Calculated substitution energy and distance to the site's neighbours of bromine-doped crystals

For 13 bromine-doped crystals, the substitution energy and distance to the site's neighbours come from calculations with MACE-MPA-0 in MACE 0.3.16. The table collects them.

\begin{tabular}{lrrrr}
\hline
crystal & crystal structure & defect & substitution energy (eV) & mean distance to neighbours (Å) \\
\hline
NaS & P6\_3/mmc & Br-doped, cell of 32 atoms & -0.953 & 2.90 \\
Sb4Te3S3 & – & Br-doped, sheet, cell of 20 atoms & -0.607 & 3.20 \\
MgCdTe2 & P3m1 & Br-doped, cell of 36 atoms & -0.191 & 3.07 \\
Sn3Te2Se & P-3m1 & Br-doped, cell of 24 atoms & -0.175 & 3.20 \\
Mg2Cd4Se3S3 & P-3m1 & Br-doped, cell of 36 atoms & -0.086 & 2.92 \\
Zn2CdSeS2 & Imm2 & Br-doped, cell of 30 atoms & 0.070 & 2.77 \\
MgZnSe2 & P3m1 & Br-doped, −0.8\% biaxial strain in the (0001) plane, cell of 36 atoms & 0.083 & 2.74 \\
Zn2Cd2SeS3 & P3m1 & Br-doped, cell of 32 atoms & 0.301 & 2.81 \\
GaS & – & Br-doped, sheet, cell of 36 atoms & 0.336 & 2.61 \\
Zn6SeS5 & P3m1 & Br-doped, cell of 48 atoms & 0.354 & 2.66 \\
Al2SeS & – & Br-doped, sheet, cell of 36 atoms & 0.363 & 2.60 \\
LiCl & wurtzite & Br-doped, cell of 36 atoms & 0.507 & 2.54 \\
Mg3TeSeS & Imm2 & Br-doped, cell of 30 atoms & 0.595 & 2.91 \\
\hline
\end{tabular}

The substitution energy is highest for Br-doped Mg3TeSeS (0.595 eV) and lowest for Br-doped NaS (−0.953 eV). The substitution energy and the distance to the site's neighbours tend to move in opposite directions. A higher substitution energy usually comes with a smaller distance to the site's neighbours. Br-doped Mg3TeSeS and Br-doped MgZnSe2 break the tendency. With 0.595 eV, Br-doped Mg3TeSeS has a higher substitution energy than Br-doped MgZnSe2, which has 0.083 eV. Yet the distance to the site's neighbours of Br-doped Mg3TeSeS, 2.91 Å, is larger than that of Br-doped MgZnSe2, 2.74 Å.